This table collects calculated values for 8 zinc vacancies. The properties shown are outward shift of the neighbours and maximum shift of a host atom, and every value comes from PET-OMat-S calculations in UPET 0.3.1.

<table>
<tr><th>crystal</th><th>crystal structure</th><th>defect</th><th>mean outward shift of neighbours (Å)</th><th>max. shift of a host atom (Å)</th></tr>
<tr><td>MgZnO2</td><td>R-3m</td><td>Zn vacancy, −1.5% biaxial strain in the (0001) plane, cell of 27 atoms</td><td>0.1</td><td>0.114</td></tr>
<tr><td>ZnTe</td><td>zinc blende</td><td>Zn vacancy, cell of 31 atoms</td><td>−0.2</td><td>0.160</td></tr>
<tr><td>ZnSiP2</td><td>I-42d</td><td>Zn vacancy, cell of 31 atoms</td><td>−0.2</td><td>0.181</td></tr>
<tr><td>ZnPd3</td><td>P6_3/mmc</td><td>Zn vacancy, cell of 23 atoms</td><td>0.0</td><td>0.021</td></tr>
<tr><td>Zn3SeS2</td><td>P3m1</td><td>Zn vacancy (next to 4 S), cell of 23 atoms</td><td>0.0</td><td>0.084</td></tr>
<tr><td>Zn2SeS</td><td>R3m</td><td>Zn vacancy (next to 1 S and 3 Se), cell of 27 atoms</td><td>−0.1</td><td>0.164</td></tr>
<tr><td>MgZn2CdO4</td><td>P3m1</td><td>Zn vacancy (site 4 of 4), cell of 47 atoms</td><td>0.4</td><td>0.412</td></tr>
<tr><td>MnZnSe2</td><td>R3m</td><td>Zn vacancy, cell of 27 atoms</td><td>0.0</td><td>0.104</td></tr>
</table>

In this table, the outward shift of the neighbours and the maximum shift of a host atom do not seem to be related in any clear way.